Using PBE in GPAW 26.7.0, we computed the band gap and electron affinity of 9 films that contain arsenic. The table summarizes what came out. Before these calculations, all structures had been relaxed with PBEsol.

| crystal | crystal structure | film | band gap (eV) | electron affinity (eV) |
|---|---|---|---|---|
| Cd2As2O7(110) | C2/m | 16.4 Å | 1.788 | 5.262 |
| BAsO4(100) | I-4 | 9.0 Å | 3.192 | 5.239 |
| Al4GaAs5(100) | Imm2 | 6.0 Å | 0.248 | 5.023 |
| BAs(110) | zinc blende | 6.8 Å | 0.430 | 4.802 |
| Al2GaAs2P(100) | Imm2 | 9.9 Å | 0.781 | 4.491 |
| Ga3As2P(10-10) | – | 10 Å, P at the surface | 1.221 | 3.956 |
| GaInAs2(100) | Pmn2_1 | 8.3 Å | 1.152 | 3.702 |
| GaAlAs2(010) | Cm | 4.0 Å | 1.762 | 3.518 |
| KMgAs(11-20) | P6_3mc | 6.7 Å | 0.716 | 2.976 |

Comparing the band gap column with the electron affinity column, we find no clear pattern between the two.